## Crystals that contain gold and their calculated formation energy and density of states near the Fermi level

This entry collects the formation energy and density of states near the Fermi level of 12 crystals that contain gold. The values are results of r2SCAN calculations performed with the unnamed code.

| crystal | formation energy (eV/atom) | DOS within 0.2 eV of the Fermi level (states/eV per atom) |
|---|---|---|
| Au7W (Im-3m) | 0.43 | 1.1 |
| ZnAu3 (Cmmm) | -0.10 | 0.3 |
| CdAu2GeTe4 (I-42m) | -0.15 | 0.1 |
| TaAu7 (Im-3m) | 0.24 | 1.3 |
| AuSb4 (C2/c) | 0.10 | 0.5 |
| Cu3AuSn4 (C2/m) | -0.03 | 0.3 |
| InAg2Au (P-3m1) | 0.01 | 0.3 |
| AuBi4 (Ccce) | 0.09 | 0.4 |
| CuAuPd2Sn2 (P-3m1) | -0.22 | 0.3 |
| CoAuSi2 (Pmn2_1) | -0.03 | 0.3 |
| Sc3AuRu2 (P4/mmm) | -0.77 | 0.4 |
| LaZnAuAs2 (P3m1) | -0.82 | 0.0 |

Crystals with a higher formation energy tend, on the whole, to have a higher density of states near the Fermi level as well. An exception is found in Cu3AuSn4 and Sc3AuRu2. The formation energy of Cu3AuSn4 is higher (-0.03 eV/atom against -0.77 eV/atom), but its density of states near the Fermi level, at 0.3 states/eV per atom, is lower than that of Sc3AuRu2, at 0.4 states/eV per atom. Of the crystals in the table, Au7W has the highest formation energy, at 0.43 eV/atom, and LaZnAuAs2 the lowest, at -0.82 eV/atom.